Here are 13 films with (11-20) faces with their surface energy, ionisation energy and minimum direct gap. Every value comes from an r2SCAN calculation run in GPAW.

```json
[
  {"crystal": "Hg2TeS(11-20)", "crystal structure": "R3m", "film": "8.8 Å", "surface energy (J/m²)": 0.1, "ionisation energy (eV)": 5.4, "minimum direct gap (eV)": 1.0},
  {"crystal": "KInS2(11-20)", "crystal structure": "R-3m", "film": "3.9 Å", "surface energy (J/m²)": 0.2, "ionisation energy (eV)": 5.5, "minimum direct gap (eV)": 3.3},
  {"crystal": "Zn2TeS(11-20)", "crystal structure": "R3m", "film": "4.0 Å", "surface energy (J/m²)": 0.2, "ionisation energy (eV)": 6.0, "minimum direct gap (eV)": 3.1},
  {"crystal": "SnPb2Te2Se(11-20)", "crystal structure": "P-3m1", "film": "8.9 Å", "surface energy (J/m²)": 0.3, "ionisation energy (eV)": 4.7, "minimum direct gap (eV)": 1.1},
  {"crystal": "CdSe(11-20)", "crystal structure": "wurtzite", "film": "6.4 Å", "surface energy (J/m²)": 0.4, "ionisation energy (eV)": 6.1, "minimum direct gap (eV)": 2.1},
  {"crystal": "Zn4SeS3(11-20)", "crystal structure": "P3m1", "film": "9.6 Å", "surface energy (J/m²)": 0.4, "ionisation energy (eV)": 6.2, "minimum direct gap (eV)": 2.9},
  {"crystal": "KBiS2(11-20)", "crystal structure": "R-3m", "film": "6.1 Å", "surface energy (J/m²)": 0.6, "ionisation energy (eV)": 4.3, "minimum direct gap (eV)": 1.0},
  {"crystal": "BaCd2P2(11-20)", "crystal structure": "P-3m1", "film": "4.5 Å", "surface energy (J/m²)": 0.6, "ionisation energy (eV)": 4.1, "minimum direct gap (eV)": 1.4},
  {"crystal": "GaAlAs2(11-20)", "crystal structure": "R3m", "film": "10.1 Å", "surface energy (J/m²)": 0.8, "ionisation energy (eV)": 5.4, "minimum direct gap (eV)": 1.5},
  {"crystal": "Sr2Au2AsP(11-20)", "crystal structure": "P-6m2", "film": "4.4 Å", "surface energy (J/m²)": 0.8, "ionisation energy (eV)": 3.7, "minimum direct gap (eV)": 1.0},
  {"crystal": "Ca3SeS2(11-20)", "crystal structure": "P-6m2", "film": "6.0 Å", "surface energy (J/m²)": 0.9, "ionisation energy (eV)": 4.5, "minimum direct gap (eV)": 2.3},
  {"crystal": "NaLuS2(11-20)", "crystal structure": "R-3m", "film": "7.7 Å", "surface energy (J/m²)": 0.9, "ionisation energy (eV)": 5.3, "minimum direct gap (eV)": 3.0},
  {"crystal": "MgSiO3(11-20)", "crystal structure": "R3c", "film": "7.3 Å", "surface energy (J/m²)": 1.2, "ionisation energy (eV)": 6.9, "minimum direct gap (eV)": 4.5}
]
```

Here ionisation energy and minimum direct gap go hand in hand. Where the ionisation energy is higher, the minimum direct gap is usually larger too. Not every crystal fits. Hg2TeS(11-20) has an ionisation energy of 5.4 eV and Ca3SeS2(11-20) one of 4.5 eV, so the ionisation energy of Hg2TeS(11-20) is higher. Yet the minimum direct gap of Hg2TeS(11-20) is smaller: 1.0 eV against 2.3 eV. The ionisation energy barely differs between KInS2(11-20) (5.5 eV) and GaAlAs2(11-20) (5.4 eV), but the minimum direct gap clearly does, at 3.3 eV and 1.5 eV.